Table of films with (010) faces with surface energy and mean nearest-neighbour distance

Here are 13 films with (010) faces with their surface energy and mean nearest-neighbour distance. These values come from PET-OMat-S calculations run in UPET.

```
crystal	crystal structure	film	surface energy (J/m²)	mean nearest-neighbour distance (Å)
NiPdSiGe(010)	P2_1/m	6.9 Å	1.2	2.32
BaGa2As2(010)	P2_1/c	20.2 Å	0.7	2.65
Mg4Te3Se(010)	Cm	6.8 Å	0.3	2.67
NbMn(010)	Cmmm	6.7 Å	1.8	2.56
Ca2GeSn(010)	Amm2	9.4 Å	0.7	2.91
Si5GeC2(010)	Cm	3.5 Å	1.0	1.92
HfTiVN3(010)	Imm2	4.4 Å	1.1	2.07
AlTlAsP(010)	Pm	18.7 Å	0.4	2.47
Ga3In3Sb2As4(010)	Cm	6.4 Å	0.5	2.57
ZrNi(010)	Cmcm	20.0 Å	1.3	2.63
Mg3ZnO4(010)	C2/m	6.0 Å	1.8	2.01
HfIn(010)	Pnma	4.1 Å	1.1	2.93
ZrGe(010)	Pnma	7.9 Å	1.4	2.67
```

Although Mg4Te3Se(010) and ZrNi(010) nearly match in mean nearest-neighbour distance (2.67 Å, 2.63 Å), their surface energy values of 0.3 J/m² and 1.3 J/m² are clearly apart. In this table I can't see any clear relation between mean nearest-neighbour distance and surface energy. The 3 crystals that contain arsenic have a mean surface energy of 0.5 J/m², and the rest have a mean of 1.2 J/m².